The table below lists the mean nearest-neighbour distance and maximum atomic spin moment of 6 films with (10-11) faces, all calculated with PBEsol in VASP.

| crystal | crystal structure | film | mean nearest-neighbour distance (Å) | max. spin moment of an atom (μB) |
|---|---|---|---|---|
| EuCd2Sb2(10-11) | – | 7 Å, Eu at the surface | 2.94 | 6.6 |
| Ni2Pt(10-11) | P-3m1 | 10.7 Å | 2.43 | 0.8 |
| Ni(10-11) | hcp | 9.4 Å | 2.42 | 0.7 |
| Fe2Ni(10-11) | CdI2 type | 5.9 Å | 2.39 | 2.8 |
| FeNi(10-11) | R-3m | 4.3 Å | 2.38 | 2.8 |
| Co6Ir(10-11) | R-3 | 4.2 Å | 2.36 | 1.9 |

We looked for a connection between the maximum atomic spin moment and the mean nearest-neighbour distance in these data, but there is no clear one. Of all the crystals in the table, EuCd2Sb2(10-11) has the largest mean nearest-neighbour distance at 2.94 Å, while Co6Ir(10-11) has the smallest mean nearest-neighbour distance at 2.36 Å.